Surface energy and mean nearest-neighbour distance across films that contain molybdenum

Each row is one of 16 films that contain molybdenum, with its surface energy and mean nearest-neighbour distance as calculated with PET-MAD-S 1.6 in UPET.

```
crystal           crystal structure    film  surface energy (J/m²)  mean nearest-neighbour distance (Å)
WMoSi2Ge2(100)                 C2/m   8.1 Å                  1.637                                2.558
ZrHf2MoPb2(001)                Immm   7.6 Å                  0.747                                2.960
WMo(110)                  CsCl type  17.8 Å                  3.232                                2.699
WMoC2(11-20)                  P-6m2   5.8 Å                  3.686                                2.079
W2MoSi6(100)                   C2/m   5.9 Å                  2.558                                2.429
VMoN2(10-10)                  P-3m1   9.6 Å                  2.151                                2.036
LiMoO2(11-20)                  R-3m   5.5 Å                  1.430                                1.973
TiMo2Si6(001)                  C222   6.5 Å                  2.054                                2.505
W6Mo(110)                      C2/m   4.3 Å                  3.601                                2.489
TiRuMo2N2(100)                 Imm2   4.2 Å                  1.845                                2.081
NbMoSi4(100)                   Cmmm   9.2 Å                  2.136                                2.579
TaWMo(010)                     Cmmm   6.8 Å                  3.261                                2.731
TaMo(010)                      Cmmm   9.3 Å                  2.642                                2.717
Ta2Nb2Mo2C3(001)               C2/m  20.9 Å                  2.496                                2.139
W3Mo(010)                      Cmmm   4.4 Å                  3.305                                2.605
WMoC(001)                    P2_1/c  12.2 Å                  3.301                                2.077
```

Here the surface energy doesn't say much about the mean nearest-neighbour distance, and the two don't line up in any clear way. Now TaWMo(010) and WMoC(001) are almost equal in surface energy, 3.261 J/m² and 3.301 J/m², yet their mean nearest-neighbour distance differs clearly, 2.731 Å against 2.077 Å.